### Computed volume per atom, density and formation energy for a set of crystals of space group Amm2

The volume per atom, density and formation energy given here for 13 crystals of space group Amm2 were obtained by calculation, with SevenNet-l3i5 as the method and SevenNet as the code. While the other values are calculated, the mean atomic mass is simply obtained from the chemical formula.

| crystal | volume per atom (Å³) | mean atomic mass (u) | density (g/cm³) | formation energy (eV/atom) |
|---|---|---|---|---|
| TaNb2N3 | 11.1 | 68 | 10.223 | -1.1418 |
| Ba2CaHf3O9 | 14.5 | 66 | 7.566 | -3.3399 |
| ZrTiPb2O6 | 14.5 | 65 | 7.442 | -2.3620 |
| TiPbSO2 | 16.2 | 64 | 6.551 | -1.7631 |
| Ni3Pd2RuSi3 | 12.6 | 64 | 8.400 | -0.6290 |
| La3ScO6 | 15.9 | 56 | 5.815 | -3.4463 |
| CaTi2PbTeO5 | 18.1 | 55 | 5.059 | -2.3162 |
| KTaO3 | 13.1 | 54 | 6.782 | -2.6687 |
| ZrHf2SiO8 | 11.2 | 50 | 7.463 | -3.0564 |
| GeSnO3 | 14.1 | 48 | 5.655 | -1.2113 |
| Ca2TiSnO6 | 13.0 | 34 | 4.394 | -2.5905 |
| CaCdS2O8 | 13.0 | 29 | 3.661 | -1.7770 |
| KB3C5 | 14.1 | 15 | 1.718 | 0.0732 |

Looking at the density column, TaNb2N3 stands at the top with 10.223 g/cm³, whereas KB3C5, at 1.718 g/cm³, has the lowest density of the table. In general, a higher density goes along with a higher mean atomic mass in these crystals, with some exceptions. Not every pair fits the tendency. The density of ZrHf2SiO8 (7.463 g/cm³) is higher than that of TiPbSO2 (6.551 g/cm³), but the mean atomic mass of ZrHf2SiO8, 50 u, is lower than the 64 u found for TiPbSO2. Although its atoms are heavier, TiPbSO2 is the less dense of the two because they take up more room, with a volume per atom of 16.2 Å³ against 11.2 Å³ for ZrHf2SiO8. Since density is the mean atomic mass divided by the volume per atom, the larger volume accounts for the difference.